Density, mean nearest-neighbour distance and bulk modulus of crystals that contain niobium

The table below gives the calculated density, mean nearest-neighbour distance and bulk modulus of 6 crystals that contain niobium, obtained with HISS in the unnamed plane-wave code. Note on the columns: the mean atomic mass is taken from the formula, not calculated.

| crystal | density (g/cm³) | mean nearest-neighbour distance (Å) | bulk modulus (GPa) | mean atomic mass (u) |
|---|---|---|---|---|
| NbAu3 (P4/mmm) | 16.363 | 2.8869 | 169.58 | 170.95 |
| TaNb5 (F-43m) | 9.721 | 2.8451 | 200.83 | 107.58 |
| TaNb (R-3m) | 12.396 | 2.8192 | 208.45 | 136.93 |
| Ta5Nb (R-3m) | 14.973 | 2.8062 | 210.68 | 166.28 |
| TaNbW2 (Heusler) | 16.045 | 2.7833 | 270.91 | 160.38 |
| Nb3V3CoRh (R3) | 8.462 | 2.4826 | 226.39 | 74.17 |

At the top end, TaNbW2 reaches a bulk modulus of 270.91 GPa, and at the bottom end NbAu3 has 169.58 GPa. On the whole, the mean nearest-neighbour distance is smaller where the bulk modulus is higher. Compare TaNbW2 and Nb3V3CoRh: 270.91 GPa against 226.39 GPa for the bulk modulus, but 2.7833 Å against 2.4826 Å for the mean nearest-neighbour distance, so the mean nearest-neighbour distance of TaNbW2 is larger despite its higher bulk modulus.